Young's modulus, elastic constant C11 and density of crystals of three elements

Calculations with SevenNet-0 in SevenNet give the Young's modulus, elastic constant C11 and density of the 9 crystals of three elements listed in the table below. One column stands apart: the mean atomic mass is fixed by the formula and is not a result of the calculations.

| crystal | mean atomic mass (u) | Young's modulus (GPa) | C11 (GPa) | density (g/cm³) |
|---|---|---|---|---|
| TaNbN2 (P-62m) | 75.47 | 394.44 | 476 | 11.37 |
| CoPdGe (P4/nmm) | 79.33 | 88.65 | 175 | 9.62 |
| MnNi2Pd (I4/mmm) | 69.69 | 92.20 | 165 | 9.00 |
| Zn5Co3Ru2 (P-6m2) | 70.58 | 53.13 | 190 | 8.76 |
| Lu3PbS4 (Pm-3m) | 107.54 | 44.41 | 149 | 8.30 |
| In3TlN4 (P3m1) | 75.61 | 111.54 | 169 | 7.56 |
| Sc2Zr2O7 (Fd-3m) | 34.94 | 182.26 | 314 | 4.65 |
| MgCdTe2 (P-4m2) | 97.98 | 29.82 | 54 | 4.60 |
| AlCuO2 (R3m) | 30.63 | 98.52 | 191 | 4.50 |

Of all the crystals in the table, TaNbN2 has the highest elastic constant C11, 476 GPa, and MgCdTe2 the lowest, 54 GPa. The Young's modulus tends to follow the elastic constant C11. Crystals whose elastic constant C11 is higher mostly show a higher Young's modulus, though not in every case. Compare Zn5Co3Ru2 with MnNi2Pd. The elastic constant C11 is 190 GPa for Zn5Co3Ru2 and 165 GPa for MnNi2Pd, so that of Zn5Co3Ru2 is higher. Even so, the Young's modulus of Zn5Co3Ru2, 53.13 GPa, is lower than that of MnNi2Pd, 92.20 GPa.